# Point defects in crystals that contain selenium compared by change in volume per atom and distance to the site's neighbours

Below are 13 point defects in crystals that contain selenium with their change in volume per atom and distance to the site's neighbours, all computed at the r2SCAN+D3(BJ)-ATM level using the unnamed code.

```
crystal,crystal structure,defect,change in volume (%),mean distance to neighbours (Å)
ZnCu2SiSe4,Pmn2_1,"In-doped, cell of 32 atoms",2.557,2.74
Cd3SeS2,P3m1,"As-doped, cell of 24 atoms",0.928,2.60
Ga4GeSb2Se,I-42m,"Sn-doped, cell of 40 atoms",-0.017,2.58
Bi2Se3,R-3m,"Ga-doped, cell of 35 atoms",-0.032,3.12
ZrSn2SeS5,P3m1,"As-doped, cell of 36 atoms",-0.044,2.71
Pt5Te2Se8,P-3m1,"S-doped, cell of 45 atoms",-0.151,2.46
KMo3Se3,P6_3/m,"Cl-doped, cell of 28 atoms",-0.199,2.66
HgSe,R3m,"As-doped, −1.2% biaxial strain in the (111) plane, cell of 32 atoms",-0.279,2.54
GaAgSe2,I-42d,"Zn-doped, cell of 40 atoms",-0.303,2.43
ZnCdSe2,P3m1,"S-doped, cell of 36 atoms",-0.762,2.44
Sb2Te2Se,R-3m,"S-doped, cell of 35 atoms",-1.040,2.67
PdSeS,Pca2_1,"As-doped, cell of 24 atoms",-3.759,2.42
ZrSeS,C2/m,25% N,-4.027,2.06
```

Of all entries, In-doped ZnCu2SiSe4 has the largest change in volume per atom, at 2.557 %, and ZrSeS with 25% N the smallest, at -4.027 %. As the change in volume per atom rises, the distance to the site's neighbours mostly rises too, though not in every case. S-doped Pt5Te2Se8 runs against this trend: its change in volume per atom is larger than that of S-doped Sb2Te2Se (-0.151 % against -1.040 %), yet its distance to the site's neighbours, at 2.46 Å, is smaller than the 2.67 Å of S-doped Sb2Te2Se. Taken as a group, the 4 crystals that contain sulfur have a mean change in volume per atom of -1.726 %, while the others have one of -0.025 %.